Crystals of space group Fm-3m: bulk modulus, elastic constant C44 and mean nearest-neighbour distance

The table lists 7 crystals of space group Fm-3m with their bulk modulus, elastic constant C44 and mean nearest-neighbour distance. I calculated all values with r2SCAN in VASP.

\begin{tabular}{lrrr}
\hline
crystal & bulk modulus (GPa) & C44 (GPa) & mean nearest-neighbour distance (Å) \\
\hline
Cs2SnCl6 & 12 & 8.0 & 2.7316 \\
Rb2WI6 & 13 & 8.3 & 3.0302 \\
Rb2PtCl6 & 16 & 10.9 & 2.5998 \\
Li3Ge & 35 & 45.8 & 2.6902 \\
Ca6SiSnN2 & 60 & 46.3 & 2.6235 \\
Ba2AlOsSe6 & 67 & 23.7 & 2.7118 \\
Ba2HfTiO6 & 178 & 113.4 & 2.1801 \\
\hline
\end{tabular}

I find the largest mean nearest-neighbour distance for Rb2WI6 (3.0302 Å) and the smallest for Ba2HfTiO6 (2.1801 Å). The mean nearest-neighbour distance and the elastic constant C44 tend to move in opposite directions in this table. Li3Ge and Rb2PtCl6 do not fit the tendency. With 2.6902 Å against 2.5998 Å, Li3Ge has the larger mean nearest-neighbour distance, while its elastic constant C44 of 45.8 GPa is higher than the 10.9 GPa of Rb2PtCl6.